The data set covers 16 crystals that contain silicon. For each of them the formation energy, elastic constant C11, electronic permittivity and density were calculated in VASP 6.6.1 with PBE, and the results are listed in the table.

```
crystal      structure  formation energy (eV/atom)  C11 (GPa)  electronic relative permittivity  density (g/cm³)
ScNbSi2O8        I-4m2                      -2.887      371.6                               4.7            4.184
Si4SnC5           P3m1                       0.052      409.0                               7.6            4.166
HfSiO4        I4_1/amd                      -3.203      406.8                               3.9            6.826
Si4GeC5          I-4m2                      -0.135      474.6                               7.2            3.759
SiO2          P4_12_12                      -2.810       57.9                               2.2            2.165
Si5GeN8           R-3m                      -0.744      630.2                               5.6            4.418
SiSnC2            P3m1                       0.423      318.2                               8.4            5.296
SiC        zinc blende                      -0.272      383.6                               7.0            3.171
SiO2          P4_2/mnm                      -2.617      391.4                               3.5            4.133
SiO2          I4_1/amd                      -2.570      453.7                               3.3            3.763
Ag2SiF6          Fm-3m                      -2.183       42.5                               2.5            4.879
LuNbSi2O8        I-4m2                      -2.892      365.1                               4.5            5.672
Zr2SiSnO8        I-4m2                      -2.699      294.9                               4.5            5.096
MgSiO3             R-3                      -2.719      420.3                               3.2            3.686
SiSnC2          P6_3mc                       0.409      321.5                               8.4            5.311
HfSi5N8           R-3m                      -0.860      536.9                               6.2            5.469
```

Of all entries, Si5GeN8 has the highest elastic constant C11, at 630.2 GPa, while Ag2SiF6 has the lowest elastic constant C11, at 42.5 GPa. No clear trend connects the electronic permittivity with the elastic constant C11 here.